# Volume per atom and maximum atomic spin moment of selected crystals that contain titanium

The volume per atom and maximum atomic spin moment of 13 crystals that contain titanium were calculated with PBEsol, using VASP 6.6.1, and are collected in the table.

| crystal | structure | volume per atom (Å³) | max. spin moment of an atom (μB) |
|---|---|---|---|
| TiCrCN | Pmmm | 9.1 | 2.130 |
| TiV3O8 | Pm | 15.8 | 1.066 |
| Sr4MgTi3O10 | I4/mmm | 12.8 | 0.447 |
| HfTi2NbO8 | P422 | 10.1 | 0.552 |
| Ti2NbVO8 | Immm | 10.6 | 1.474 |
| Ti4CoNiRh2 | P4/mmm | 13.7 | 0.887 |
| CaTi2Sn2 | P4/nmm | 23.9 | 0.879 |
| TiCo4Mo | Pmma | 11.7 | 0.384 |
| Ti3Cu4 | I4/mmm | 13.5 | 0.279 |
| TiF3 | ReO3 type | 14.9 | 0.913 |
| Ti3Ag5 | Amm2 | 16.5 | 0.957 |
| EuTiO3 | I4/mcm | 11.6 | 6.453 |
| HfTiNb2O8 | Pmm2 | 10.3 | 0.483 |

At 6.453 μB, the maximum atomic spin moment of EuTiO3 is the largest in the table. That of Ti3Cu4, 0.279 μB, is the smallest. No clear link between the volume per atom and the maximum atomic spin moment can be seen here. Compare TiCo4Mo and EuTiO3: the volume per atom is 11.7 Å³ and 11.6 Å³, practically the same, but the maximum atomic spin moment is 0.384 μB and 6.453 μB.